The table lists the density of states near the Fermi level and maximum atomic spin moment of 18 point defects in crystals that contain nickel. All values were calculated with PBEsol in VASP 6.6.1.

| crystal | crystal structure | defect | DOS within 0.4 eV of the Fermi level (states/eV per atom) | max. spin moment of an atom (μB) |
|---|---|---|---|---|
| Fe3CoNiPt | P4mm | 16.7% Al | 0.90 | 2.8 |
| MnCoNi6 | P4/mmm | Ni vacancy (next to 4 Co and 8 Ni), cell of 31 atoms | 1.21 | 3.3 |
| Co3Ni4Pt | P4/mmm | 12.5% Cu | 1.25 | 1.7 |
| CoNiRu2 | Pmmm | 25% Fe | 1.34 | 2.3 |
| Ni5Pt2 | R-3m | 20% Fe | 1.29 | 2.7 |
| NiPd | P4mm | 8.33% Ag | 1.42 | 0.7 |
| Fe4CoNiPt2 | Cm | 25% Ag | 0.89 | 2.8 |
| Fe4CoNi2Pt | P4/mmm | Zn-doped, cell of 32 atoms | 0.91 | 2.6 |
| MnFeNi6 | Fm-3m | Pd-doped, cell of 32 atoms | 0.87 | 3.2 |
| Ni3Pt2Ru | C2/m | 16.7% Cu | 1.47 | 0.3 |
| CoNiPt2 | Cmmm | 25% Fe | 1.24 | 3.0 |
| Mg2Co3Ni3C2 | P-4m2 | Co-on-Mg antisite (next to 4 Co and 8 Ni), cell of 40 atoms | 0.82 | 2.0 |
| Fe3Ni13 | P-6m2 | Pd-doped, cell of 48 atoms | 1.04 | 2.8 |
| HfCoNiSi2 | I-4m2 | 20% Au | 0.61 | 0.3 |
| Fe3Ni5Pt4 | Cmmm | Fe-on-Ni antisite (next to 4 Fe, 6 Ni and 2 Pt), cell of 24 atoms | 0.90 | 3.0 |
| FeNiPt2 | P4/mmm | 25% Co | 1.06 | 3.1 |
| Co3NiSi8 | Pm-3m | Mn-doped, cell of 24 atoms | 0.37 | 0.5 |
| FeNiPdPt | Pmmm | 25% Co | 0.87 | 3.1 |

Sorting by maximum atomic spin moment gives no clear order in the density of states near the Fermi level.